## Crystals of space group C2/m, calculated maximum zone-centre phonon frequency without LO shift and density of states near the Fermi level

The table lists maximum zone-centre phonon frequency without LO shift and density of states near the Fermi level for 8 crystals of space group C2/m. All values were calculated with PBEsol in the unnamed plane-wave code.

| crystal | max. phonon at Γ, no LO shift (cm⁻¹) | DOS within 0.2 eV of the Fermi level (states/eV per atom) |
|---|---|---|
| Al5Cu3Ru2 | 373 | 0.38 |
| Ti5Te2Se2 | 307 | 0.71 |
| WAs2 | 296 | 0.39 |
| AlCuAg | 286 | 0.24 |
| In3Cu2 | 187 | 0.36 |
| InAg | 161 | 0.32 |
| In3Au2 | 142 | 0.39 |
| In5Ag2 | 127 | 0.39 |

Al5Cu3Ru2 and In5Ag2 mark the two ends of the maximum zone-centre phonon frequency without LO shift range. The value is 373 cm⁻¹ for Al5Cu3Ru2 and 127 cm⁻¹ for In5Ag2. No clear link between the density of states near the Fermi level and the maximum zone-centre phonon frequency without LO shift is seen here. Splitting the table, the 4 crystals that contain indium average 154 cm⁻¹ in maximum zone-centre phonon frequency without LO shift. The others average 316 cm⁻¹.